This table holds calculated mean nearest-neighbour distance and lattice parameter b for 15 crystals of space group Pm that contain sulfur. The method was PBE+D3(BJ), run in VASP 6.6.1.

| crystal | mean nearest-neighbour distance (Å) | b (Å) |
|---|---|---|
| NbReMo2S8 | 2.40 | 3.1686 |
| TaMoS4 | 2.42 | 3.2333 |
| Ti2V2SeS7 | 2.39 | 3.2387 |
| W3MoSe6S2 | 2.49 | 3.2469 |
| NbWTeS3 | 2.47 | 3.3053 |
| NbW3Te4S4 | 2.56 | 3.3278 |
| Nb2Mo2Te3Se2S3 | 2.51 | 3.3914 |
| WMo3Te7S | 2.67 | 3.4210 |
| Zr4Te2Se5S | 2.69 | 3.7014 |
| TiSn3Se5S3 | 2.59 | 3.7090 |
| ZrHfTeSeS2 | 2.61 | 3.7110 |
| HfSn3Se5S3 | 2.62 | 3.7443 |
| ZrSn3Se5S3 | 2.62 | 3.7493 |
| Bi3SbS4Br4 | 2.74 | 4.0174 |
| Bi2SbAsS4I4 | 2.71 | 4.0422 |

In most pairs of crystals, the one with the larger mean nearest-neighbour distance also has the larger lattice parameter b. Check WMo3Te7S and ZrHfTeSeS2 for yourself. WMo3Te7S has the larger mean nearest-neighbour distance (2.67 Å, against 2.61 Å for ZrHfTeSeS2), yet its lattice parameter b (3.4210 Å) is smaller than that of ZrHfTeSeS2 (3.7110 Å). In lattice parameter b, Bi2SbAsS4I4 leads the table with 4.0422 Å. NbReMo2S8 comes last with 3.1686 Å.